**Crystals of space group I-42m: band gap, mean nearest-neighbour distance and Young's modulus**

The table gives band gap, mean nearest-neighbour distance and Young's modulus of 6 crystals of space group I-42m. These are calculated values, obtained with PBEsol in VASP 6.6.1.

```
crystal	band gap (eV)	mean nearest-neighbour distance (Å)	Young's modulus (GPa)
NaAlCd2Te4	1.15	2.7180	26.4
CdAg2SiTe4	0.22	2.6284	41.2
Pt4Te3S	0.00	2.4657	47.0
NbCu3Se4	0.15	2.3899	33.2
GaInAg2S4	0.33	2.3698	52.3
AlCd2AgS4	1.29	2.3606	52.5
```

The Young's modulus ranges from 26.4 GPa for NaAlCd2Te4 to 52.5 GPa for AlCd2AgS4. In most cases, a higher Young's modulus goes with a smaller mean nearest-neighbour distance. CdAg2SiTe4 and NbCu3Se4 go against this. CdAg2SiTe4 has the higher Young's modulus (41.2 GPa against 33.2 GPa), yet its mean nearest-neighbour distance is larger: 2.6284 Å against 2.3899 Å.